The volume per atom and density of states near the Fermi level of crystals of space group R-3m

The following table holds results for 10 crystals of space group R-3m, namely their volume per atom and density of states near the Fermi level. These were computed with rSCAN in VASP. The mean atomic mass follows from the formula of each crystal, so it is known before any calculation is run.

| crystal | volume per atom (Å³) | mean atomic mass (u) | DOS within 0.2 eV of the Fermi level (states/eV per atom) |
|---|---|---|---|
| Ti2CN | 9.803 | 30.44 | 0.323 |
| NbCrC2 | 10.242 | 42.23 | 0.390 |
| Al4CoAgRu2 | 13.294 | 59.61 | 0.392 |
| TaCrC2 | 10.168 | 64.24 | 0.341 |
| Zr2Hf2NbN5 | 11.540 | 70.24 | 0.309 |
| Ru2N | 11.005 | 72.05 | 1.045 |
| Al4AgPtRu2 | 13.988 | 76.63 | 0.561 |
| Zr2Hf3N5 | 11.677 | 78.80 | 0.303 |
| GeSb2Te2Se2 | 26.974 | 104.18 | 0.454 |
| W2Mo3 | 16.197 | 131.11 | 0.729 |

In this table, a larger volume per atom mostly goes along with a higher mean atomic mass. One exception is Al4CoAgRu2 compared with Ru2N: its volume per atom is larger, 13.294 Å³ against 11.005 Å³, but its mean atomic mass of 59.61 u is lower than the 72.05 u of Ru2N. Calculations of this kind do not show whether all of these crystals can be made, and some of them exist only on paper.